The table below lists the defect formation energy and density of states near the Fermi level of 11 point defects in crystals that contain aluminium, all calculated with PBEsol in VASP.

```
crystal     crystal structure                                                                 defect  defect formation energy (eV)  DOS within 0.4 eV of the Fermi level (states/eV per atom)
Al                        fcc                                       N interstitial, cell of 37 atoms                        -1.061                                                      0.402
AlRu                   P4/mmm  Ru vacancy, −2.4% biaxial strain in the (001) plane, cell of 31 atoms                         0.356                                                      0.702
Al10Ni3Rh2             P4/mmm            Ni-on-Al antisite (next to 6 Al and 4 Ni), cell of 30 atoms                         0.449                                                      0.448
AlFe3              Cu3Au type                                    Fe-on-Al antisite, cell of 32 atoms                         1.029                                                      0.876
Al9Co7                  Pm-3m                             Co vacancy (site 2 of 3), cell of 31 atoms                         1.402                                                      0.543
TiAl2                    Cmmm                                           Ti vacancy, cell of 35 atoms                         2.201                                                      0.512
AlGaAsN                  P3m1                    N vacancy (next to 1 Al and 3 Ga), cell of 31 atoms                         2.680                                                      0.143
Al5Rh                    Amm2                                           Rh vacancy, cell of 35 atoms                         2.733                                                      0.412
Al3Pd2                  P-3m1                                    Al-on-Pd antisite, cell of 30 atoms                         3.376                                                      0.215
Hf4Al2CN                P-3m1                             Hf vacancy (next to 3 N), cell of 31 atoms                         3.514                                                      0.346
Al4PN3                   P3m1                             Al vacancy (site 4 of 4), cell of 31 atoms                         3.705                                                      0.128
```

As a rough guide, the crystals whose density of states near the Fermi level is higher are mostly the ones whose defect formation energy is lower. The tendency does not hold for the Co vacancy in Al9Co7 and the N interstitial in Al. Although the Co vacancy in Al9Co7 has a higher density of states near the Fermi level (0.543 states/eV per atom against 0.402 states/eV per atom), its defect formation energy (1.402 eV) is higher than that of the N interstitial in Al (-1.061 eV). The same kind of exception shows up for the Hf vacancy in Hf4Al2CN and the N vacancy in AlGaAsN. Going by density of states near the Fermi level, the Hf vacancy in Hf4Al2CN is ahead with 0.346 states/eV per atom to 0.143 states/eV per atom, and still its defect formation energy of 3.514 eV is higher than the 2.680 eV we get for the N vacancy in AlGaAsN. Averaged over the 3 crystals that contain nitrogen, the defect formation energy is 3.300 eV. For the remaining crystals the mean is 1.311 eV. The defect energies are for neutral defects, with atoms exchanged against the pure elements.